We report here the work function and maximum atomic spin moment of 6 films with (100) faces. Each value comes from a PBE calculation run in VASP. The crystal structures used here had been relaxed beforehand with PBEsol.

```
crystal            crystal structure                     film  work function (eV)  max. spin moment of an atom (μB)
CoCu4(100)                      C2/m                   14.6 Å               4.663                               1.6
Fe2Co5(100)                     C2/m                    4.1 Å               4.460                               2.8
Ni2Ag3(100)                        –   8 Å, Ag at the surface               4.500                               0.3
MnFeGe2(100)                    P2_1                   13.9 Å               4.205                               3.0
LiMnAs(100)                   P4/nmm                    3.8 Å               3.348                               3.0
Fe3Co4Ni6Pt2(100)                  –  11 Å, Pt at the surface               5.228                               2.7
```

The work function ranges from 3.348 eV for LiMnAs(100) to 5.228 eV for Fe3Co4Ni6Pt2(100). There is a general tendency for the maximum atomic spin moment to be smaller in crystals whose work function is larger. Against this trend, Fe3Co4Ni6Pt2(100) has a larger work function than Ni2Ag3(100) (5.228 eV versus 4.500 eV), and still the maximum atomic spin moment of Fe3Co4Ni6Pt2(100) is larger: 2.7 μB against 0.3 μB.